# Crystals of space group Imm2 compared by formation energy, minimum optical phonon frequency and volume per atom

For 17 crystals of space group Imm2, we calculated formation energy, minimum optical phonon frequency and volume per atom with MACE-MPA-0, using MACE 0.3.16. The results are given in the following table. Unlike the other columns, the mean atomic mass is taken from the formula and not from the calculations.

| crystal | formation energy (eV/atom) | min. optical phonon at Γ (cm⁻¹) | volume per atom (Å³) | mean atomic mass (u) |
|---|---|---|---|---|
| CaHfAl2O6 | -3.25 | -154 | 10.2 | 36.85 |
| HfTiNbO6 | -3.02 | -104 | 10.4 | 46.14 |
| LuYGa2O6 | -2.81 | -89 | 11.3 | 49.93 |
| SrAl2SnO6 | -2.62 | -111 | 10.9 | 35.63 |
| Na2La2SeO3 | -2.45 | 57 | 22.2 | 56.35 |
| BaSrRu2O6 | -1.88 | -31 | 13.0 | 52.31 |
| AlBi3O6 | -1.68 | -130 | 15.0 | 74.99 |
| Zn4SnO5 | -1.41 | 48 | 13.6 | 46.02 |
| ZnCdSn2O4 | -1.24 | 61 | 19.3 | 59.90 |
| ZrNbVN3 | -1.20 | -82 | 10.8 | 46.18 |
| Sr6GeCO2 | -1.09 | -35 | 24.9 | 64.24 |
| ZnCu3O4 | -0.77 | 78 | 11.2 | 40.00 |
| Fe3NiB4 | -0.32 | 167 | 7.8 | 33.68 |
| CaAl2Ga2 | -0.30 | 54 | 20.3 | 46.70 |
| Ge3SnSe2S2 | -0.26 | -116 | 25.4 | 69.83 |
| Si2SnPbC2 | 0.21 | 29 | 18.3 | 67.68 |
| GeSnPb4C4 | 1.09 | 27 | 20.4 | 106.82 |

Among these crystals, Ge3SnSe2S2 has the largest volume per atom (25.4 Å³), while Fe3NiB4 has the smallest (7.8 Å³). There is a general tendency for the mean atomic mass to be higher in crystals whose volume per atom is larger. An exception is found in Na2La2SeO3 and AlBi3O6. The volume per atom is 22.2 Å³ for Na2La2SeO3 and 15.0 Å³ for AlBi3O6, so Na2La2SeO3 has the larger volume per atom, while its mean atomic mass, 56.35 u, is lower than that of AlBi3O6, 74.99 u. The volume per atom is almost equal for CaAl2Ga2 (20.3 Å³) and GeSnPb4C4 (20.4 Å³), whereas the mean atomic mass is 46.70 u for the former and 106.82 u for the latter. Averaged over the 3 crystals that contain germanium, the volume per atom is 23.6 Å³. For the remaining crystals the average is 13.9 Å³.

The phonon frequencies below include a sign convention that is worth keeping in mind. An imaginary frequency is written as a negative number, and it shows that the structure is not stable in this form.